**Calculated net spin moments per atom of crystals of three elements**

Listed here are 6 crystals of three elements together with their net spin moments per atom. The calculations used LDA as implemented in PySCF. Before these calculations, all structures had been relaxed with PBE. The column of mean atomic mass is taken from the formulas alone.

| crystal | structure | net moment per atom (μB) | mean atomic mass (u) |
|---|---|---|---|
| TiNbN2 | P-6m2 | 0.00 | 42 |
| MnNiP | P-62m | 0.81 | 48 |
| LaGdO3 | P3m1 | 1.40 | 69 |
| SmAuSi | P4/nmm | 2.03 | 125 |
| Eu2CdHg | Heusler | 3.61 | 154 |
| Eu2HgBi | Heusler | 3.69 | 178 |

The order by net spin moment per atom and the order by mean atomic mass match without exception.